## Exercise: density of states near the Fermi level, work function and surface energy for films with (100) faces

The density of states near the Fermi level, work function and surface energy of 10 films with (100) faces were calculated with PBE. The program was Quantum ESPRESSO 7.5. The results are in the table.

```
crystal        crystal structure    film  DOS within 0.2 eV of the Fermi level (states/eV per atom)  work function (eV)  surface energy (J/m²)
CuSeS(100)                Pca2_1  12.0 Å                                                      0.570                5.10                   0.16
CoNiSi4(100)                C2/m  18.7 Å                                                      0.207                4.91                   1.25
ZrMoTe8(100)                P422  13.1 Å                                                      0.646                4.74                   0.18
TiNiSi(100)                 Pnma  12.3 Å                                                      0.602                4.69                   2.66
TiTaSi4(100)                Amm2   3.6 Å                                                      0.991                4.66                   1.97
Nb3Ga2(100)               P4/mbm   3.5 Å                                                      1.019                4.22                   2.31
Ti2SiC(100)               Pmn2_1   6.0 Å                                                      0.415                3.90                   1.98
La2CdCu2(100)               Cmmm   4.3 Å                                                      1.330                3.07                   0.98
Y2BiO2(100)               I4/mmm   9.7 Å                                                      0.198                2.94                   0.90
SrLaBi(100)               I4/mmm   7.3 Å                                                      1.171                2.84                   0.63
```

The surface energy and the work function show no clear relation in this table. Take the 3 crystals that contain titanium. Their surface energy is 2.20 J/m² on average. The remaining crystals average 0.92 J/m². Of all the crystals, TiNiSi(100) has the highest surface energy. It is 2.66 J/m². At the other end stands CuSeS(100), with 0.16 J/m².